Calculations with PBE in GPAW 26.7.0 provided the effective electron mass and formation energy of 14 crystals that contain iodine, which are summarized in the table below.

```
crystal     structure  electron mass (mₑ)  formation energy (eV/atom)
Ba2SI2           Ibam                0.61                       -1.96
Ag2ICl           R-3m                0.20                       -0.35
Cu2HgI4         I-42m                0.19                       -0.36
Cs2SnI4Br2       Imm2                0.31                       -1.17
Cs2Pb2I3F3       Pmm2                3.40                       -1.75
CsRbMg2I6       P-6m2                0.59                       -1.39
Cs2SnPbI6      Pmn2_1                0.58                       -1.14
K2SnI3Br3        Fmm2                0.27                       -1.12
KAgIBr            R3m                0.29                       -1.00
Cs2PtI6         Fm-3m                0.45                       -0.97
CsSnI2Cl         Pmmm                0.78                       -1.18
Na3SI           Pm-3m                0.28                       -1.17
CsSrI3             P1                0.34                       -1.78
CuAg2TeS3I         Cm                0.25                       -0.11
```

The effective electron mass ranges from 0.19 mₑ for Cu2HgI4 to 3.40 mₑ for Cs2Pb2I3F3. When the crystals are compared pairwise, the one with the larger effective electron mass mostly has the lower formation energy. Against this trend, Cs2PtI6 has a larger effective electron mass than Na3SI (0.45 mₑ versus 0.28 mₑ), and still the formation energy of Cs2PtI6 is higher: -0.97 eV/atom against -1.17 eV/atom. The comparison of CsSnI2Cl with CsSrI3 also runs against the tendency. Although the effective electron mass of CsSnI2Cl is larger (0.78 mₑ against 0.34 mₑ), its formation energy of -1.18 eV/atom is higher than the -1.78 eV/atom found for CsSrI3.